**Crystals of space group P3m1 compared by minimum direct gap and minimum optical phonon frequency**

For 7 crystals of space group P3m1, the minimum direct gap and minimum optical phonon frequency listed here come from calculations with PBE, carried out in the unnamed code.

| crystal | minimum direct gap (eV) | min. optical phonon at Γ (cm⁻¹) |
|---|---|---|
| CdPbSe2 | 1.490 | 19 |
| Zn7CdS8 | 1.572 | 29 |
| Ga2AsP | 0.713 | 52 |
| MgZn3O4 | 1.161 | 72 |
| Sc2GaInN4 | 1.341 | 74 |
| GaBPN | 0.418 | 158 |
| Al2BN3 | 4.074 | 178 |

GaBPN has the smallest minimum direct gap in the table (0.418 eV), and Al2BN3 the largest (4.074 eV). Knowing the minimum optical phonon frequency of a crystal here says little about its minimum direct gap, as the two do not follow each other in any clear way.